Mean nearest-neighbour distance, Young's modulus and transverse speed of sound of crystals that contain magnesium

Calculated mean nearest-neighbour distance, Young's modulus and transverse speed of sound are tabulated for 17 crystals that contain magnesium. Calculations were done with PBEsol in VASP.

```
crystal     structure  mean nearest-neighbour distance (Å)  Young's modulus (GPa)  transverse speed of sound (km/s)
MgCd2Te3         P3m1                                 2.80                  35.80                             1.604
MgZnSe2         P-6m2                                 2.51                  47.62                             1.986
MgGaInSe4         R3m                                 2.53                  42.70                             1.798
Na4Mg2Se3S       Fmm2                                 2.68                  28.22                             2.065
Mg3ZnSe4         Cmmm                                 2.68                  98.42                             2.865
MgZn2TeS2        P3m1                                 2.41                  63.58                             2.409
Mg3TeSeS         P3m1                                 2.55                  39.23                             2.131
MgS2             C2/m                                 2.25                  34.52                             2.252
MgAl4CdS8       F-43m                                 2.42                  92.22                             3.337
Mg2SiSnAs4        I-4                                 2.46                  63.30                             2.442
MgCdTe2         I-42d                                 2.79                  34.16                             1.619
MgHfZnSnO6         R3                                 2.01                 218.33                             3.452
MgHfSi       P6_3/mmc                                 2.70                 143.87                             2.763
MgGaIn2         I-4m2                                 3.11                  27.15                             1.257
Mg5HgO6        P4/mmm                                 2.09                 182.46                             3.597
MgSiO3             Cm                                 1.74                  99.58                             3.372
K3NaMg4Sb4       I4mm                                 3.11                  36.54                             2.102
```

With almost equal transverse speed of sound, 2.131 km/s for Mg3TeSeS and 2.102 km/s for K3NaMg4Sb4, the two still differ clearly in mean nearest-neighbour distance (2.55 Å and 3.11 Å). A tendency is seen: as the transverse speed of sound rises, the mean nearest-neighbour distance mostly falls. Compare MgHfSi (transverse speed of sound 2.763 km/s, mean nearest-neighbour distance 2.70 Å) with MgZnSe2 (transverse speed of sound 1.986 km/s, mean nearest-neighbour distance 2.51 Å). MgHfSi has the higher transverse speed of sound, yet the larger mean nearest-neighbour distance.

It is not shown by calculations of this kind that all these crystals can be made. Some have only been described on paper.